# Calculated change in volume per atom and substitution energy of point defects in crystals that contain zirconium

The 11 point defects in crystals that contain zirconium in the table below were calculated with SevenNet-0+D3(BJ) in SevenNet, and for each we give the change in volume per atom and substitution energy.

| crystal | crystal structure | defect | change in volume (%) | substitution energy (eV) |
|---|---|---|---|---|
| ZrHf3Se5S3 | Cm | I-doped, cell of 24 atoms | 2.425 | -0.018 |
| ZrZnO3 | R3c | In-doped, cell of 40 atoms | 1.718 | 0.369 |
| ZrHf2Se3S3 | P3m1 | As-doped, cell of 36 atoms | 1.129 | 2.300 |
| ZrSe2 | CdI2 type | Cl-doped, +0.75% biaxial strain in the (0001) plane, cell of 27 atoms | 0.041 | -0.895 |
| ZrHf3Te3Se5 | Pm | P-doped, cell of 24 atoms | -0.027 | 1.360 |
| ZrHf2Se4S2 | Cm | Cl-doped, cell of 27 atoms | -0.108 | -0.952 |
| ZrSnSe4 | P-3m1 | Ga-doped, cell of 24 atoms | -0.811 | 0.012 |
| ZrSnS4 | P3m1 | Ga-doped, cell of 24 atoms | -0.901 | 0.140 |
| ZrSiTe | P4/nmm | P-doped, cell of 48 atoms | -1.157 | 0.158 |
| ZrHfS4 | C2/m | Nb-doped, cell of 36 atoms | -1.354 | 2.115 |
| ZrTi2Pb3O9 | Pmm2 | Sb-doped, cell of 30 atoms | -1.712 | 0.443 |

Comparing the change in volume per atom with the substitution energy, no clear trend emerges across these crystals.

Each defect is neutral, and its energy is defined for atoms exchanged with the pure elements.